Below are 10 crystals that contain oxygen with their density, volume per atom, band gap and effective hole mass, calculated with AM05 using VASP. AM05 usually gives band gaps that are smaller than the measured ones.

\begin{tabular}{lrrrrr}
\hline
crystal & structure & density (g/cm³) & volume per atom (Å³) & band gap (eV) & hole mass (mₑ) \\
\hline
NbGaPb2O6 & Amm2 & 8.76 & 12.76 & 2.14 & 0.56 \\
HfSnSO2 & P4/mmm & 7.11 & 16.87 & 0.66 & 0.12 \\
LuScAl2O6 & I-42m & 6.46 & 9.50 & 3.08 & 1.04 \\
CaZrTiPbO6 & I-4 & 6.39 & 12.53 & 2.53 & 1.33 \\
LuYV2O8 & I-4 & 5.92 & 11.53 & 2.55 & 2.09 \\
MgZn3Cd2O6 & P31m & 5.63 & 13.29 & 0.72 & 0.45 \\
LaScAl2O6 & P4/mmm & 5.49 & 10.09 & 1.98 & 0.76 \\
YV2AlO8 & I-4 & 4.56 & 10.50 & 2.02 & 1.67 \\
ZrHfSn2O8 & Pmm2 & 4.29 & 20.47 & 2.95 & 4.74 \\
TiO2 & P4\_2/mnm & 4.25 & 10.40 & 1.81 & 3.57 \\
\hline
\end{tabular}

NbGaPb2O6 has the highest density in the table, at 8.76 g/cm³. TiO2 has the lowest density, at 4.25 g/cm³. Where the effective hole mass is larger, the density is usually lower. LuScAl2O6 and MgZn3Cd2O6 go against this. LuScAl2O6 has the larger effective hole mass (1.04 mₑ against 0.45 mₑ), yet its density is higher (6.46 g/cm³ against 5.63 g/cm³). Here is a further case. LaScAl2O6 has an effective hole mass of 0.76 mₑ and a density of 5.49 g/cm³. CaZrTiPbO6 has a larger effective hole mass of 1.33 mₑ, yet its density is higher, at 6.39 g/cm³.